**Computed minimum optical phonon frequency and mean nearest-neighbour distance for crystals that contain scandium**

With MACE-MPA-0 in MACE, the minimum optical phonon frequency and mean nearest-neighbour distance were calculated for 7 crystals that contain scandium, and the table collects the results. Only the mean atomic mass is taken directly from the formula.

| crystal | structure | min. optical phonon at Γ (cm⁻¹) | mean nearest-neighbour distance (Å) | mean atomic mass (u) |
|---|---|---|---|---|
| ScAlAs2 | Pnma | 53.33 | 2.580 | 55 |
| YScIn2N4 | I-4m2 | 122.48 | 2.289 | 52 |
| LaY2ScO6 | P3m1 | 61.81 | 2.275 | 46 |
| LuScAlGaO6 | Cm | 97.73 | 1.931 | 41 |
| MgSc2Al | Heusler | 193.67 | 3.015 | 35 |
| ScAl3Ga2N6 | Cm | 166.68 | 1.924 | 29 |
| YScAl2O6 | R32 | -214.06 | 1.948 | 28 |

No clear relation between minimum optical phonon frequency and mean nearest-neighbour distance emerges from the table. The mean minimum optical phonon frequency is -18.17 cm⁻¹ for the 3 crystals that contain oxygen and 134.04 cm⁻¹ for all others. Negative values among the phonon frequencies tabulated here represent imaginary modes. Their presence shows that the structure does not remain stable in this form. These calculations say nothing about whether all the crystals can be made. Some of them exist only on paper.